## Calculated minimum optical phonon frequency and effective hole mass of crystals of space group I-4m2

The table lists the minimum optical phonon frequency and effective hole mass of 10 crystals of space group I-4m2, calculated with PBEsol in the unnamed plane-wave code.

| crystal | min. optical phonon at Γ (cm⁻¹) | hole mass (mₑ) |
|---|---|---|
| YSc2InN4 | 138.0 | 0.4 |
| Li2ScInO4 | 129.5 | 0.8 |
| NbGaO4 | 127.9 | 1.2 |
| YTaSi2O8 | 114.8 | 2.4 |
| LuScV2O8 | 92.1 | 5.3 |
| Al2CuAsS2 | 74.6 | 0.4 |
| Cd5TeSe2S2 | 29.3 | 0.2 |
| LuScTa2O8 | -30.8 | 1.5 |
| ScNbO4 | -43.0 | 1.8 |
| YAl2InN4 | -265.6 | 0.4 |

In terms of minimum optical phonon frequency, YSc2InN4 (138.0 cm⁻¹) and YAl2InN4 (-265.6 cm⁻¹) mark the two ends of the range. No clear relation between minimum optical phonon frequency and effective hole mass is evident in this table.

The phonon frequencies are tabulated with imaginary values shown as negative numbers. Any negative entry therefore signals that the structure, as given, is not stable.